### The density, volume per atom and formation energy of crystals of space group R-3m

The density, volume per atom and formation energy of 9 crystals of space group R-3m are listed below. They were computed with ABINIT, using PBE.

| crystal | density (g/cm³) | volume per atom (Å³) | formation energy (eV/atom) |
|---|---|---|---|
| SrMgS2 | 3.24 | 22.5 | -1.736 |
| CsLi6BiO6 | 4.91 | 11.6 | -1.639 |
| RbLi6BiO6 | 4.55 | 11.3 | -1.657 |
| KLi6BiO6 | 4.13 | 11.1 | -1.667 |
| NaLi6BiO6 | 4.04 | 10.9 | -1.634 |
| ScGaN2 | 5.58 | 10.6 | -0.931 |
| AlCuO2 | 4.97 | 10.2 | -2.031 |
| Ta2MoB6 | 10.59 | 9.1 | -0.525 |
| NbV2B6 | 5.71 | 8.4 | -0.709 |

The density ranges from 3.24 g/cm³ for SrMgS2 to 10.59 g/cm³ for Ta2MoB6. Most crystals with a larger volume per atom have a lower density. The rule is not strict. The tendency fails for CsLi6BiO6 and NaLi6BiO6. Of the two, CsLi6BiO6 has the larger volume per atom, with 11.6 Å³ against 10.9 Å³. But the density of CsLi6BiO6 is higher: 4.91 g/cm³ against 4.04 g/cm³. Density is mean atomic mass divided by volume per atom. For CsLi6BiO6, the volume per atom is larger than for NaLi6BiO6. But the mean atomic mass is 34 u against 26 u. This is why CsLi6BiO6 is denser. Along NaLi6BiO6 4.04 g/cm³, KLi6BiO6 4.13 g/cm³, RbLi6BiO6 4.55 g/cm³, CsLi6BiO6 4.91 g/cm³, one element is replaced by the next one down its group. Each step raises the density.